**The volume per atom and formation energy of crystals of space group Pm**

The volume per atom and formation energy of 17 crystals of space group Pm are shown below. They were computed with VASP 6.6.1 at the PBE level. The column for mean atomic mass is taken from the formula of each crystal. It is not a calculated result.

| crystal | volume per atom (Å³) | formation energy (eV/atom) | mean atomic mass (u) |
|---|---|---|---|
| In3Ag2AuSn2 | 24.5 | -0.04 | 124.3 |
| ScBiSb2Te4Se2 | 33.4 | -0.49 | 116.6 |
| TaSbSe5 | 39.9 | -0.28 | 99.7 |
| TiPt2IrSi4 | 15.3 | -0.63 | 92.8 |
| YNbZnPd | 19.1 | -0.19 | 88.4 |
| Cd8TeSe3S4 | 28.6 | -0.59 | 87.0 |
| Si4Ge3Sn2Pb | 26.5 | 0.19 | 77.5 |
| Ni2PtRuSi2Ge2 | 14.2 | -0.43 | 76.9 |
| Nd2Mn3Cu9As7 | 16.2 | -0.32 | 73.8 |
| AlGa5SbAs5 | 24.8 | -0.31 | 72.7 |
| CoNiRu6Si4 | 12.7 | -0.38 | 69.7 |
| ZrNb2Pb3O9 | 14.1 | -2.16 | 69.5 |
| MgZn3TeSe2S | 25.0 | -0.73 | 67.3 |
| TiNi3Si3Ge | 13.5 | -0.35 | 47.6 |
| SiGe2Sn3N8 | 14.2 | 0.09 | 45.8 |
| MnFe2CoB4 | 8.0 | -0.39 | 33.6 |
| Li8Ge2SO7 | 10.9 | -1.85 | 19.2 |

Crystals with a higher mean atomic mass mostly have a larger volume per atom as well. TiPt2IrSi4 and MgZn3TeSe2S are an exception. TiPt2IrSi4 has the higher mean atomic mass (92.8 u against 67.3 u). Yet its volume per atom is smaller, at 15.3 Å³ against 25.0 Å³. The comparison of In3Ag2AuSn2 with Cd8TeSe3S4 also runs against the tendency. The mean atomic mass of In3Ag2AuSn2 is 124.3 u, and that of Cd8TeSe3S4 is 87.0 u. The volume per atom of In3Ag2AuSn2, however, is smaller, at 24.5 Å³ compared with 28.6 Å³. Among these crystals, the volume per atom is largest for TaSbSe5 and smallest for MnFe2CoB4. The values are 39.9 Å³ and 8.0 Å³. The mean volume per atom is 32.7 Å³ for the 3 crystals that contain antimony. It is 17.3 Å³ for the rest.

Measured volumes are usually slightly smaller than those from PBE. The calculated densities are thus slightly too low.